Table of bulk modulus and shear modulus for crystals of space group Pmm2

Using PET-OMat-S in UPET 0.3.1, we calculate the bulk modulus and shear modulus for each of 11 crystals of space group Pmm2. The table shows the values.

\begin{tabular}{lrr}
\hline
crystal & bulk modulus (GPa) & shear modulus (GPa) \\
\hline
Mg3HgSe2S2 & 48 & 17.0 \\
HfTa3Si4 & 158 & 56.5 \\
Ni3Cu3Si2 & 177 & 53.3 \\
InCu6Bi & 90 & 33.2 \\
CoNiCu2 & 171 & 67.4 \\
VWN2 & 355 & 202.1 \\
AlInSbP & 53 & 27.4 \\
Co2NiAg & 150 & 48.1 \\
Fe2CoNi3Pd2 & 134 & 80.9 \\
AlGaTeS2 & 25 & 18.7 \\
Fe2NiPd & 151 & 58.8 \\
\hline
\end{tabular}

We see shear modulus and bulk modulus move together in most rows: a crystal with a higher shear modulus usually has a higher bulk modulus. Fe2CoNi3Pd2 and Ni3Cu3Si2 go against this tendency: Fe2CoNi3Pd2 has the higher shear modulus (80.9 GPa against 53.3 GPa), yet its bulk modulus is lower, 134 GPa against 177 GPa. The bulk modulus is highest for VWN2, at 355 GPa, and lowest for AlGaTeS2, at 25 GPa.